**Calculated substitution energy and distance to the site's neighbours of iron-doped crystals that contain iridium**

The following table summarises substitution energy and distance to the site's neighbours for 13 iron-doped crystals that contain iridium. The values were computed in UPET at the PET-OMat-S level.

| crystal | crystal structure | defect | substitution energy (eV) | mean distance to neighbours (Å) |
|---|---|---|---|---|
| PtIrMo6 | Pm-3 | Fe-doped, cell of 32 atoms | 0.904 | 2.741 |
| BaIn9Ir2 | P6/mmm | Fe-doped, cell of 24 atoms | 0.912 | 2.764 |
| Co3IrSi4 | R3 | Fe-doped, cell of 32 atoms | -0.032 | 2.550 |
| Ti3Ir | Pm-3n | Fe-doped, cell of 32 atoms | 2.148 | 2.769 |
| TaCo4Ir | F-43m | Fe-doped, cell of 24 atoms | -0.067 | 2.352 |
| Zr2AuIrSn2 | R3m | Fe-doped, cell of 24 atoms | 1.468 | 2.667 |
| Al4CoCu2Ir | Cmm2 | Fe-doped, cell of 32 atoms | 0.754 | 2.658 |
| Al4CuIr | R-3m | Fe-doped, cell of 24 atoms | 1.911 | 2.450 |
| V3Ir | Pm-3n | Fe-doped, cell of 32 atoms | 1.372 | 2.627 |
| Zn11Ir2 | I-43m | Fe-doped, cell of 26 atoms | 1.114 | 2.622 |
| Ir | fcc | Fe-doped, cell of 27 atoms | -0.188 | 2.706 |
| Al4Co2NiIr | P4/mmm | Fe-doped, cell of 32 atoms | 0.459 | 2.660 |
| CeIr2 | cubic Laves | Fe-doped, cell of 24 atoms | 0.777 | 2.602 |

For the crystals listed, the substitution energy shows no clear dependence on the distance to the site's neighbours. For Fe-doped Ti3Ir, a distance to the site's neighbours of 2.769 Å is obtained, the largest in the table. The smallest, 2.352 Å, is obtained for Fe-doped TaCo4Ir. A mean distance to the site's neighbours of 2.555 Å is obtained for the 4 crystals that contain cobalt, compared with 2.661 Å for the rest.

The energies listed are for neutral defects, with the pure elements as the source and sink of atoms.